We calculated the outward shift of the neighbours, defect formation energy and maximum shift of a host atom of 8 oxygen vacancies with PBE, using Quantum ESPRESSO, and collect the results in the table below.

```
crystal     crystal structure                                                                              defect  mean outward shift of neighbours (Å)  defect formation energy (eV)  max. shift of a host atom (Å)
Mg3ZnO4                 Pm-3m                                          O vacancy (next to 6 Mg), cell of 31 atoms                                   0.0                          6.59                           0.02
BaZrO3                   Cmmm  O vacancy (site 1 of 2), +1.2% biaxial strain in the (110) plane, cell of 29 atoms                                   0.0                          6.48                           0.06
Al2GaInO6               P-3m1                                          O vacancy (next to 3 Al), cell of 29 atoms                                   0.0                          6.05                           0.06
LaYO3                    P3m1                                           O vacancy (4-fold site), cell of 29 atoms                                   0.0                          6.53                           0.10
BeSO4                     I-4                                                         O vacancy, cell of 29 atoms                                   0.1                          3.01                           0.27
ZnBeO2                   P3m1                                          O vacancy (next to 1 Be), cell of 35 atoms                                   0.3                          2.97                           0.31
Ba2SrTi3O9               P4mm                                           O vacancy (site 6 of 6), cell of 29 atoms                                   0.4                          5.15                           0.38
ZnCdO2                   P3m1                                 O vacancy (next to 1 Cd and 3 Zn), cell of 35 atoms                                   0.0                          3.04                           0.45
```

The defect formation energy ranges from 2.97 eV for the O vacancy in ZnBeO2 to 6.59 eV for the O vacancy in Mg3ZnO4. For the majority of entries, a crystal whose maximum shift of a host atom is larger than that of another has a lower defect formation energy. Comparing the O vacancy in Ba2SrTi3O9 and the O vacancy in BeSO4 shows a deviation from this behaviour, since the O vacancy in Ba2SrTi3O9 combines a larger maximum shift of a host atom (0.38 Å against 0.27 Å) with a defect formation energy that is higher (5.15 eV against 3.01 eV). The defects are neutral, and their energies refer to atoms exchanged with the pure elements.